Table of electron affinity, ionisation energy and band gap, sheets that contain sulfur

The table lists the electron affinity, ionisation energy and band gap of 10 sheets that contain sulfur, calculated with LDA in PySCF 2.15.1. The crystal structures were relaxed beforehand with r2SCAN+D3(BJ).

| crystal | form | electron affinity (eV) | ionisation energy (eV) | band gap (eV) |
|---|---|---|---|---|
| SnS2 | 2 layers | 5.56 | 6.9 | 1.37 |
| ZrS2 | 2 layers | 5.65 | 6.7 | 1.03 |
| W2MoS6 | single layer | 4.31 | 6.0 | 1.71 |
| As2S3 | 2 layers | 3.80 | 5.8 | 1.97 |
| WS3 | single layer | 4.51 | 5.7 | 1.22 |
| Sb2S3 | single layer | 4.40 | 5.6 | 1.17 |
| WMoS4 | 2 layers | 4.21 | 5.4 | 1.21 |
| WS2 | 4 layers | 3.91 | 5.1 | 1.15 |
| WMoTe2S2 | 3 layers | 3.97 | 5.0 | 1.02 |
| WSeS | 4 layers | 3.53 | 4.5 | 0.94 |

Of all entries, As2S3 shows the largest band gap (1.97 eV) and WSeS the smallest band gap (0.94 eV). A larger band gap mostly goes with a higher ionisation energy in this table.

Compare WS3 and ZrS2: band gap 1.22 eV against 1.03 eV, ionisation energy 5.7 eV against 6.7 eV. Despite the larger band gap, WS3 has the lower ionisation energy. Similar band gap, different ionisation energy: ZrS2 with 1.03 eV and 6.7 eV, WMoTe2S2 with 1.02 eV and 5.0 eV.